Density and volume per atom of crystals that contain tin from calculation

Using PET-MAD-S 1.6 in UPET, we calculated the density and volume per atom of 11 crystals that contain tin, which the table below summarizes. Unlike the other columns, the mean atomic mass is derived from the formula rather than calculated.

```
crystal    structure  mean atomic mass (u)  density (g/cm³)  volume per atom (Å³)
HfSn3O8         P2/m                 55.22             7.52                12.200
PtSnTe2S2         Cm                105.52             6.52                26.869
Ag8SnSe6      Pmn2_1                 97.03             6.91                23.311
NbSnPbC         P3m1                107.71             8.48                21.081
Sn2Te5          C2/m                125.06             5.69                36.520
Sr2NbSnO6     P4/mmm                 48.29             6.00                13.368
SiGe4Sn3          Cm                 84.34             5.15                27.178
ZnSnSeS          R3m                 73.78             4.43                27.635
Ge2Sn          P-3m1                 87.99             5.37                27.186
Cu6SnSb         Pmm2                 77.72             9.03                14.289
CaSn3Se4       Pm-3m                 89.01             5.44                27.174
```

Where the volume per atom is larger, the density is usually lower. Sn2Te5 departs from this trend. Its volume per atom is larger than that of SiGe4Sn3 (36.520 Å³ against 27.178 Å³), yet its density is higher (5.69 g/cm³ against 5.15 g/cm³).

Heavier atoms make Sn2Te5 the denser of the two. With a mean atomic mass of 125.06 u against 84.34 u for SiGe4Sn3, it is denser despite the larger volume per atom. The largest volume per atom in the set belongs to Sn2Te5, at 36.520 Å³, while HfSn3O8 has the smallest volume per atom, at 12.200 Å³. These calculations do not establish that every listed crystal can be made. Some are known only on paper.